Mean nearest-neighbour distance and surface energy calculated for films with (11-20) faces

The table below lists the mean nearest-neighbour distance and surface energy of 8 films with (11-20) faces. All values were calculated with PET-OMat-S in UPET 0.3.1.

```
crystal             crystal structure   film  mean nearest-neighbour distance (Å)  surface energy (J/m²)
InBPN(11-20)                      R3m  5.1 Å                               1.7477                  0.934
Al2In3Sb4As(11-20)                R3m  4.4 Å                               2.6643                  0.318
VAlC2(11-20)                   P6_3mc  4.9 Å                               1.8714                  1.960
KBiO3(11-20)                     R-3c  9.1 Å                               2.2141                  0.626
BP(11-20)                    wurtzite  4.8 Å                               1.8999                  1.700
Sr2N(11-20)                      R-3m  5.7 Å                               2.3922                  0.503
WSiC2(11-20)                     P3m1  7.8 Å                               1.8950                  1.854
ZnCdTe2(11-20)                    R3m  6.8 Å                               2.6870                  0.209
```

The largest mean nearest-neighbour distance in the table belongs to ZnCdTe2(11-20) (2.6870 Å), and the smallest belongs to InBPN(11-20) (1.7477 Å). The mean nearest-neighbour distance and the surface energy mostly move in opposite directions. A crystal with a larger mean nearest-neighbour distance usually has a lower surface energy. Comparing WSiC2(11-20) with InBPN(11-20) shows an exception. The mean nearest-neighbour distance of WSiC2(11-20) is larger (1.8950 Å against 1.7477 Å), while its surface energy is higher (1.854 J/m² against 0.934 J/m²).